For 9 films that contain nitrogen, we calculated minimum direct gap and surface energy with r2SCAN, using the unnamed code. The results are given in the following table.

| crystal | crystal structure | film | minimum direct gap (eV) | surface energy (J/m²) |
|---|---|---|---|---|
| SrN6(010) | Fddd | 8.6 Å | 4.06 | 0.403 |
| Al4PN3(11-20) | P3m1 | 4.9 Å | 2.04 | 1.338 |
| GaN(110) | zinc blende | 14.6 Å | 1.95 | 2.024 |
| Y2GaInN4(11-20) | R-3m | 6.7 Å | 0.97 | 1.621 |
| Al2GaInN4(100) | I-4 | 6.8 Å | 0.69 | 2.883 |
| YSc2N3(001) | Immm | 9.8 Å | 0.67 | 3.041 |
| Sc3AlN4(11-20) | R-3m | 7.7 Å | 0.57 | 2.933 |
| ZnMoN2(11-20) | P6_3/mmc | 4.3 Å | 0.48 | 2.584 |
| YScInN3(100) | Imm2 | 10.0 Å | 0.21 | 2.297 |

The highest surface energy in the table belongs to YSc2N3(001), at 3.041 J/m², and the lowest to SrN6(010), at 0.403 J/m². There is a general tendency for the minimum direct gap to be smaller in crystals whose surface energy is higher.

Against this trend, YSc2N3(001) has a higher surface energy than YScInN3(100) (3.041 J/m² versus 2.297 J/m²), and still the minimum direct gap of YSc2N3(001) is larger: 0.67 eV against 0.21 eV. Among the entries, 3 contain scandium. Their mean surface energy is 2.757 J/m², compared with 1.809 J/m² for the rest.